### Band gap, effective electron mass and effective hole mass in a set of crystals that contain indium

The following table contains calculated values: the band gap, effective electron mass and effective hole mass of 7 crystals that contain indium, obtained with LDA in FLEUR. The crystal structures had been relaxed with r2SCAN before these calculations. Unlike the other columns, the mean atomic mass is not calculated but taken from the formula.

```
crystal    structure  band gap (eV)  mean atomic mass (u)  electron mass (mₑ)  hole mass (mₑ)
GaInN2          P3m1            0.3                    53               0.054           0.150
InBN2          P-4m2            0.8                    38               0.166           0.311
Sc2InN3        P-3m1            0.7                    41               0.533           0.402
InSb2BrO4     P4/mmm            0.9                    63               0.242           0.780
ScInN2         P-4m2            1.2                    47               0.266           1.111
ScInN2        Pmn2_1            1.5                    47               0.344           1.112
AlInCu2O4       P2/m            1.1                    42               0.565           1.143
```

Of the crystals listed, AlInCu2O4 has the largest effective hole mass, 1.143 mₑ, and GaInN2 the smallest, 0.150 mₑ. As the band gap increases, the effective hole mass mostly increases too. An exception is InBN2. Its band gap of 0.8 eV exceeds the 0.7 eV of Sc2InN3, but its effective hole mass, 0.311 mₑ, is smaller than that of Sc2InN3, 0.402 mₑ.